This table gives 13 hydrogen interstitials and their defect formation energy and maximum gap near the Fermi level. All values come from PBEsol calculations run in VASP.

```
crystal     crystal structure                                                                    defect  defect formation energy (eV)  max. gap near the Fermi level (eV)
SiO2                   rutile                                          H interstitial, cell of 25 atoms                           5.6                                5.38
C                    I4_1/amd   H interstitial, −1% biaxial strain in the (001) plane, cell of 33 atoms                           5.4                                1.64
LaYCl6                    P-6                                          H interstitial, cell of 25 atoms                           2.6                                2.19
NaGaO2                   R-3m                                          H interstitial, cell of 29 atoms                           2.6                                2.97
ScF3                ReO3 type                                          H interstitial, cell of 33 atoms                           2.3                                4.02
Al4GeO8                  C2/m                                          H interstitial, cell of 27 atoms                           2.2                                3.17
ScInN2                   R-3m  H interstitial, −2% biaxial strain in the (0001) plane, cell of 29 atoms                           2.0                                1.70
Sr2Zr7O16                 R-3                                          H interstitial, cell of 26 atoms                           1.6                                3.09
GaAs                 wurtzite                                          H interstitial, cell of 37 atoms                           1.6                                0.33
Cd4SeS3                  P3m1                                          H interstitial, cell of 33 atoms                           1.6                                0.59
ZrCoSb           half-Heusler                                          H interstitial, cell of 25 atoms                           1.0                                0.94
NaS                     P-62m                                          H interstitial, cell of 37 atoms                           0.4                                0.94
Mg2Zn2CdO5                R3m                                          H interstitial, cell of 31 atoms                           0.1                                0.65
```

The H interstitial in SiO2 has the largest maximum gap near the Fermi level in the table (5.38 eV). The smallest belongs to the H interstitial in GaAs (0.33 eV). Most crystals with a higher defect formation energy also show a larger maximum gap near the Fermi level. The H interstitial in C and the H interstitial in Al4GeO8 are an exception. The H interstitial in C has the higher defect formation energy (5.4 eV against 2.2 eV). Yet its maximum gap near the Fermi level is smaller, at 1.64 eV against 3.17 eV. The mean maximum gap near the Fermi level is 3.05 eV for the 5 crystals that contain oxygen. It is 1.54 eV for the rest. Only neutral defects are considered. The pure elements serve as the source and sink of the exchanged atoms.